Maximum shift of a host atom and outward shift of the neighbours, computed for point defects in crystals that contain antimony

The table below lists maximum shift of a host atom and outward shift of the neighbours for 9 point defects in crystals that contain antimony, all calculated with r2SCAN in VASP.

| crystal | crystal structure | defect | max. shift of a host atom (Å) | mean outward shift of neighbours (Å) |
|---|---|---|---|---|
| Al4Sb2AsP | R3m | Sb-on-P antisite, cell of 32 atoms | 0.26 | 0.176 |
| In2SbAs | P3m1 | Sb-on-In antisite (next to 1 As and 3 Sb), cell of 36 atoms | 0.26 | 0.125 |
| SrCuSb | P6_3/mmc | Sb vacancy, cell of 23 atoms | 0.06 | 0.060 |
| LaSb | rock salt | La vacancy, cell of 31 atoms | 0.05 | 0.046 |
| SrHfSb2Te2 | P4mm | Te-on-Sb antisite, cell of 24 atoms | 0.07 | 0.043 |
| AlGaSbAs | R3m | Al-on-Ga antisite, cell of 28 atoms | 0.02 | 0.008 |
| Mg14AgSb | P-6m2 | Mg vacancy (next to 10 Mg and 2 Sb), cell of 31 atoms | 0.13 | -0.044 |
| Ga2In2SbAs3 | R3m | Ga-on-As antisite (next to 3 Ga and 1 In), cell of 32 atoms | 0.12 | -0.066 |
| SrAg4SbAs | R3m | As-on-Sb antisite, cell of 28 atoms | 0.28 | -0.187 |

The As-on-Sb antisite in SrAg4SbAs shows the largest maximum shift of a host atom in the table (0.28 Å), while the Al-on-Ga antisite in AlGaSbAs shows the smallest (0.02 Å). In this set, the maximum shift of a host atom does not follow the outward shift of the neighbours in any recognizable way. Averaged over the 5 crystals that contain arsenic, the maximum shift of a host atom is 0.19 Å, against 0.08 Å for the rest.